For 7 point defects in crystals that contain niobium we computed the density of states near the Fermi level and pair interaction energy with r2SCAN in the unnamed code, and the results are collected in the table.

```
crystal,crystal structure,defect,DOS within 0.4 eV of the Fermi level (states/eV per atom),"pair interaction energy, negative for attraction (eV)"
NbAl6W,I4/mmm,"middle pair of Zn dopants, cell of 32 atoms",0.230,0.12
NbB,Cmcm,"close pair of Al dopants, cell of 28 atoms",0.253,-0.11
NbB2,P6/mmm,"close pair of Al dopants, cell of 54 atoms",0.333,0.37
Ta4NbC4,I4/m,"far pair of S dopants, cell of 36 atoms",0.344,-0.38
Nb5C2N3,Cm,"far pair of Ta dopants, cell of 30 atoms",0.430,0.01
NbTe2,C2/m,"middle pair of Se dopants, cell of 27 atoms",0.443,0.23
NbS,WC type,"close pair of Se dopants, cell of 36 atoms",0.588,-0.10
```

Taken side by side, the pair interaction energy and the density of states near the Fermi level of these crystals scatter without a clear pattern.